## Density, lattice parameter a and band gap results for crystals with the rock-salt structure that contain tellurium

All values in this table were calculated with r2SCAN+rVV10, using VASP. It covers the density, lattice parameter a and band gap of 8 crystals with the rock-salt structure that contain tellurium.

```
crystal  density (g/cm³)  a (Å)  band gap (eV)
SrTe                4.80  6.678          2.067
PbTe                8.13  6.491          1.026
YbTe                8.09  6.274          1.682
InTe                6.76  6.198          0.000
HgTe                9.79  6.061          0.000
GeTe                6.30  5.953          0.148
MgTe                4.85  5.925          0.942
PdTe                9.09  5.550          0.000
```

A larger band gap mostly went together with a larger lattice parameter a. Against the tendency, MgTe shows a larger band gap than InTe (0.942 eV vs. 0.000 eV), while its lattice parameter a is smaller (5.925 Å vs. 6.198 Å).